### Data set on crystals that contain lanthanum, with minimum direct gaps

The values below were calculated, not measured. They cover minimum direct gaps for 7 crystals that contain lanthanum and were obtained with LDA+U in Quantum ESPRESSO. The crystal structures had been relaxed with PBE beforehand. The mean atomic mass was derived from the formula alone.

```
crystal     structure  minimum direct gap (eV)  mean atomic mass (u)
LiLaSO         P4/nmm                     3.00                  48.5
La3Ge2N3O4      I-4m2                     0.82                  55.7
NaLaSO         P4/nmm                     2.93                  52.5
KLaTi2O6         Amm2                     2.78                  37.0
KLaHf2O6         Amm2                     3.79                  63.1
LaCuSO         P4/nmm                     2.05                  62.6
LaAgSO         P4/nmm                     1.17                  73.7
```

In minimum direct gap, the table spanned 0.82 eV (La3Ge2N3O4) to 3.79 eV (KLaHf2O6). The minimum direct gap and the mean atomic mass did not follow each other in any clear way here.